How films with (110) faces compare in work function and density of states near the Fermi level

Using rSCAN as implemented in GPAW, we computed the work function and density of states near the Fermi level of 12 films with (110) faces, and the table shows them side by side. The atomic positions and cell shapes were taken from PBE relaxations done beforehand.

| crystal | crystal structure | film | work function (eV) | DOS within 0.2 eV of the Fermi level (states/eV per atom) |
|---|---|---|---|---|
| LiAg2Ge(110) | Heusler | 11.4 Å | 4.360 | 0.21 |
| HfTaNbC3(110) | I4mm | 6.8 Å | 3.422 | 0.22 |
| ZnCu4(110) | I4/m | 12.3 Å | 4.399 | 0.30 |
| NbC(110) | zinc blende | 8.6 Å | 4.080 | 0.34 |
| NbW2Si6(110) | C2/m | 8.6 Å | 4.844 | 0.41 |
| TiVGe4(110) | F222 | 4.3 Å | 4.618 | 0.41 |
| Al2Pt(110) | antifluorite | 16.8 Å | 4.646 | 0.43 |
| VAu4(110) | I4/m | 9.2 Å | 4.963 | 0.45 |
| Pt2W5Si5Ge3(110) | – | 12 Å, Pt at the surface | 5.050 | 0.50 |
| WSiGe(110) | – | 9 Å, Ge at the surface | 4.473 | 0.55 |
| W2Si2GeSn(110) | – | 9 Å, Sn at the surface | 4.562 | 0.66 |
| Ta(110) | bcc | 11.7 Å | 4.918 | 1.27 |

Of all the crystals listed, Ta(110) has the highest density of states near the Fermi level (1.27 states/eV per atom) and LiAg2Ge(110) the lowest density of states near the Fermi level (0.21 states/eV per atom). A larger work function generally goes with a higher density of states near the Fermi level here, although individual crystals may not follow it. The rule does not hold for every pair. NbW2Si6(110) has a larger work function than WSiGe(110) (4.844 eV against 4.473 eV), yet a lower density of states near the Fermi level (0.41 states/eV per atom against 0.55 states/eV per atom). VAu4(110) and W2Si2GeSn(110) also go against the trend: VAu4(110) has the larger work function, 4.963 eV against 4.562 eV, yet its density of states near the Fermi level is lower than that of W2Si2GeSn(110), 0.45 states/eV per atom against 0.66 states/eV per atom. A close match in work function does not guarantee one in density of states near the Fermi level. VAu4(110) (4.963 eV) and Ta(110) (4.918 eV) show this, with densities of states near the Fermi level of 0.45 states/eV per atom and 1.27 states/eV per atom.